**Density of states near the Fermi level and density for a set of crystals that contain palladium**

For 6 crystals that contain palladium, we calculated the density of states near the Fermi level and density with PBE, using GPAW, and collect the results in the following table.

| crystal | structure | DOS within 0.2 eV of the Fermi level (states/eV per atom) | density (g/cm³) |
|---|---|---|---|
| PdPt | P4/mmm | 1.91 | 16.252 |
| Cu2Pd5 | C2/m | 1.26 | 10.790 |
| Pd5IrSi2Ge | Amm2 | 0.38 | 10.554 |
| MgPd3 | Cu3Au type | 0.95 | 9.134 |
| SrPd2As2 | P4/nmm | 0.53 | 7.306 |
| Mg2ZnPd | P4/mmm | 0.31 | 5.379 |

Looking down the table, one sees that the density mostly follows the density of states near the Fermi level: crystals with a higher density of states near the Fermi level usually have a higher density. A comparison of MgPd3 with Pd5IrSi2Ge runs against this tendency: MgPd3 has a higher density of states near the Fermi level (0.95 states/eV per atom against 0.38 states/eV per atom), and yet its density, 9.134 g/cm³, is lower than the 10.554 g/cm³ of Pd5IrSi2Ge. The density ranges from 5.379 g/cm³ for Mg2ZnPd to 16.252 g/cm³ for PdPt.

PBE usually gives volumes slightly larger than measured ones, and so densities that are slightly too low.